Calculated longitudinal speed of sound, maximum zone-centre phonon frequency without LO shift and Young's modulus for crystals that contain aluminium

Listed here are 10 crystals that contain aluminium together with their longitudinal speed of sound, maximum zone-centre phonon frequency without LO shift and Young's modulus. The values were computed with revPBE in SIESTA 5.4.2.

```
crystal   structure  longitudinal speed of sound (km/s)  max. phonon at Γ, no LO shift (cm⁻¹)  Young's modulus (GPa)
LaMgAlAu      F-43m                                 3.5                                223.87                   48.1
AlNi      CsCl type                                 6.5                                279.43                  180.2
AlRu      CsCl type                                 6.6                                308.87                  267.6
Al3Sb2As       Imm2                                 5.0                                331.38                   80.9
Al3SbAs2       Imm2                                 5.3                                340.51                   89.3
Al3As2P        P3m1                                 6.4                                420.47                  106.5
InAlN2        P-4m2                                 6.7                                607.24                  184.0
Al3P2N         P3m1                                 8.0                                644.13                  125.0
YAlN2          P3m1                                 6.8                                689.45                  118.6
AlMoN2        P-3m1                                 9.0                                693.48                  477.6
```

The data show that a higher Young's modulus is usually found alongside a higher longitudinal speed of sound. One departure from this concerns Al3P2N and AlRu. Although the longitudinal speed of sound of Al3P2N is higher, at 8.0 km/s against 6.6 km/s, its Young's modulus is lower, at 125.0 GPa against 267.6 GPa. Among these crystals the Young's modulus is highest for AlMoN2 (477.6 GPa) and lowest for LaMgAlAu (48.1 GPa). Averaged over the 3 crystals that contain arsenic, the Young's modulus is 92.2 GPa, against 200.2 GPa for the remaining crystals.